This table contains effective hole mass and effective electron mass of 16 crystals of three elements, computed at the GLLB-SC level with GPAW 26.7.0. All structures had previously been relaxed using PBEsol. The mean atomic mass is derived from the chemical formula rather than from the calculations.

```json
[
  {"crystal": "Mg5Cd3Se8", "structure": "P222", "hole mass (mₑ)": 0.498, "mean atomic mass (u)": 68.16, "electron mass (mₑ)": 0.201},
  {"crystal": "Si3GeSn2", "structure": "Imm2", "hole mass (mₑ)": 0.132, "mean atomic mass (u)": 65.72, "electron mass (mₑ)": 0.266},
  {"crystal": "Si2Ge3Sn", "structure": "C222_1", "hole mass (mₑ)": 0.117, "mean atomic mass (u)": 65.46, "electron mass (mₑ)": 0.276},
  {"crystal": "Pb2SeS", "structure": "P-3m1", "hole mass (mₑ)": 0.316, "mean atomic mass (u)": 131.36, "electron mass (mₑ)": 0.293},
  {"crystal": "GeSiC2", "structure": "P3m1", "hole mass (mₑ)": 0.549, "mean atomic mass (u)": 31.18, "electron mass (mₑ)": 0.333},
  {"crystal": "Si3Ge3N8", "structure": "R-3m", "hole mass (mₑ)": 0.868, "mean atomic mass (u)": 29.59, "electron mass (mₑ)": 0.374},
  {"crystal": "BaCa2As2", "structure": "Cmc2_1", "hole mass (mₑ)": 0.480, "mean atomic mass (u)": 73.47, "electron mass (mₑ)": 0.425},
  {"crystal": "B6PN5", "structure": "R3", "hole mass (mₑ)": 1.185, "mean atomic mass (u)": 13.82, "electron mass (mₑ)": 0.425},
  {"crystal": "AsP2N5", "structure": "Cm", "hole mass (mₑ)": 1.215, "mean atomic mass (u)": 25.86, "electron mass (mₑ)": 0.454},
  {"crystal": "SiSnS4", "structure": "I-4", "hole mass (mₑ)": 0.857, "mean atomic mass (u)": 45.84, "electron mass (mₑ)": 0.500},
  {"crystal": "Mg4H5F3", "structure": "Imm2", "hole mass (mₑ)": 1.638, "mean atomic mass (u)": 13.27, "electron mass (mₑ)": 0.620},
  {"crystal": "ScAuO2", "structure": "P6_3/mmc", "hole mass (mₑ)": 0.747, "mean atomic mass (u)": 68.48, "electron mass (mₑ)": 0.665},
  {"crystal": "TiSiC2", "structure": "P6_3mc", "hole mass (mₑ)": 1.910, "mean atomic mass (u)": 24.99, "electron mass (mₑ)": 0.758},
  {"crystal": "ScAl3N4", "structure": "C2/m", "hole mass (mₑ)": 0.580, "mean atomic mass (u)": 22.74, "electron mass (mₑ)": 0.837},
  {"crystal": "LiCoO2", "structure": "R-3m", "hole mass (mₑ)": 3.528, "mean atomic mass (u)": 24.47, "electron mass (mₑ)": 1.738},
  {"crystal": "Li8PtO6", "structure": "R-3", "hole mass (mₑ)": 3.139, "mean atomic mass (u)": 23.11, "electron mass (mₑ)": 2.863}
]
```

The effective electron mass ranges from 0.201 mₑ for Mg5Cd3Se8 to 2.863 mₑ for Li8PtO6. Where the effective hole mass is larger, the effective electron mass is usually larger too. Not all crystals follow this pattern. For AsP2N5, the effective hole mass is 1.215 mₑ and thus larger than the 0.580 mₑ of ScAl3N4, while the effective electron mass of AsP2N5 (0.454 mₑ) is smaller than that of ScAl3N4 (0.837 mₑ). Another exception is found for B6PN5 and ScAuO2. Although B6PN5 has the larger effective hole mass (1.185 mₑ against 0.747 mₑ), its effective electron mass of 0.425 mₑ is smaller than that of ScAuO2 (0.665 mₑ). The mean effective electron mass is 1.755 mₑ for the 3 crystals that contain oxygen and 0.443 mₑ for all others.